The values below are calculated, not measured. They give the minimum optical phonon frequency and elastic constant C12 of 11 crystals that contain gold, from SevenNet-l3i5 runs in SevenNet 0.13.0. Unlike the other columns, the mean atomic mass follows directly from the formula.

```
crystal            min. optical phonon at Γ (cm⁻¹)  mean atomic mass (u)  C12 (GPa)
Mg2Cu3Au (R-3m)                              49.20                  72.7      74.97
Au2BC2 (I4/mmm)                              25.96                  85.8     152.36
CoAuAs2 (P-3m1)                              30.26                 101.4     106.85
Cu2AuSn (Heusler)                            70.25                 110.7     110.61
InCoAu (P6_3/mmc)                           −55.28                 123.6     138.23
InAg2AuPd (R3m)                              40.49                 126.8      77.50
In2AuPtGe2 (R-3m)                            24.82                 127.8      61.47
LaCdCuAu (F-43m)                             35.93                 128.0      58.09
Au3AsSe3 (R3c)                               27.51                 129.0      19.67
InAuSe (P4/mmm)                             −29.62                 130.3      58.30
InCuAu2 (P3m1)                               45.17                 143.1      82.41
```

Cu2AuSn has the highest minimum optical phonon frequency in the table, 70.25 cm⁻¹. InCoAu has the lowest, −55.28 cm⁻¹. In this table, the minimum optical phonon frequency and the mean atomic mass show no clear relation. Group the crystals that contain copper. There are 4 of them, with a mean minimum optical phonon frequency of 50.14 cm⁻¹. The others average 9.16 cm⁻¹. A negative value in this table marks an imaginary phonon frequency. An imaginary frequency means that the structure is not stable in this form.